This table holds calculated elastic constant C12, density and mean nearest-neighbour distance for 11 crystals that contain niobium. The method is SevenNet-0, and the program is SevenNet.

| crystal | structure | C12 (GPa) | density (g/cm³) | mean nearest-neighbour distance (Å) |
|---|---|---|---|---|
| Sr2NbAlO6 | P4/mmm | 96.9 | 5.199 | 2.10 |
| BaSr2Nb3O9 | P-3m1 | 118.8 | 5.857 | 2.22 |
| NbMoSiC | P-6m2 | 193.4 | 7.008 | 2.30 |
| Nb2B | CdI2 type | 133.9 | 7.259 | 2.27 |
| ZrNbPb2O6 | P4/mmm | 150.8 | 7.989 | 2.23 |
| Nb2Mn | P-3m1 | 124.8 | 8.230 | 2.66 |
| Nb2Mo3 | I4/mmm | 211.9 | 9.336 | 2.76 |
| Zr2Hf2NbN5 | R3m | 214.2 | 9.867 | 2.25 |
| Hf2Nb2C3 | I4/mmm | 119.7 | 10.171 | 2.24 |
| NbAlCoIr | P4mm | 268.2 | 11.090 | 2.54 |
| NbIr6Mo | P-6m2 | 264.7 | 18.564 | 2.72 |

Crystals with a higher elastic constant C12 mostly have a higher density too. Hf2Nb2C3 and NbMoSiC are one counterexample. The elastic constant C12 of NbMoSiC (193.4 GPa) is higher than that of Hf2Nb2C3 (119.7 GPa), but the density of NbMoSiC (7.008 g/cm³) is lower than that of Hf2Nb2C3 (10.171 g/cm³). The elastic constant C12 ranges from 96.9 GPa for Sr2NbAlO6 up to 268.2 GPa for NbAlCoIr. The elastic constant C12 of NbAlCoIr is 268.2 GPa, that of NbIr6Mo 264.7 GPa, close to each other. Yet the density is 11.090 g/cm³ for NbAlCoIr and 18.564 g/cm³ for NbIr6Mo. If we group by whether the crystals contain molybdenum, the 3 that do average 223.3 GPa in elastic constant C12, and the others 153.4 GPa.